The table below lists the minimum direct gap and maximum zone-centre phonon frequency without LO shift of 10 crystals of space group C2/m, calculated with PBEsol in VASP.

| crystal | minimum direct gap (eV) | max. phonon at Γ, no LO shift (cm⁻¹) |
|---|---|---|
| TiZnO3 | 3.5 | 810.3 |
| LiO | 2.8 | 879.8 |
| NaTi2BiO6 | 2.8 | 846.1 |
| CaC2 | 2.6 | 1884.5 |
| ZnBeO2 | 2.3 | 1038.0 |
| YScInN3 | 1.5 | 559.0 |
| Sc4GaN5 | 1.2 | 622.4 |
| InAg7S4 | 1.0 | 378.4 |
| Si | 0.4 | 532.3 |
| NaCu3S2 | 0.4 | 327.1 |

Maximum zone-centre phonon frequency without LO shift and minimum direct gap follow each other loosely: the crystals with a higher maximum zone-centre phonon frequency without LO shift are mostly those with a larger minimum direct gap. An exception is found for CaC2 and TiZnO3: CaC2 has the higher maximum zone-centre phonon frequency without LO shift of the two (1884.5 cm⁻¹ against 810.3 cm⁻¹), yet its minimum direct gap is smaller (2.6 eV against 3.5 eV). A mean minimum direct gap of 2.8 eV is obtained for the 4 crystals that contain oxygen, compared with 1.2 eV for the others.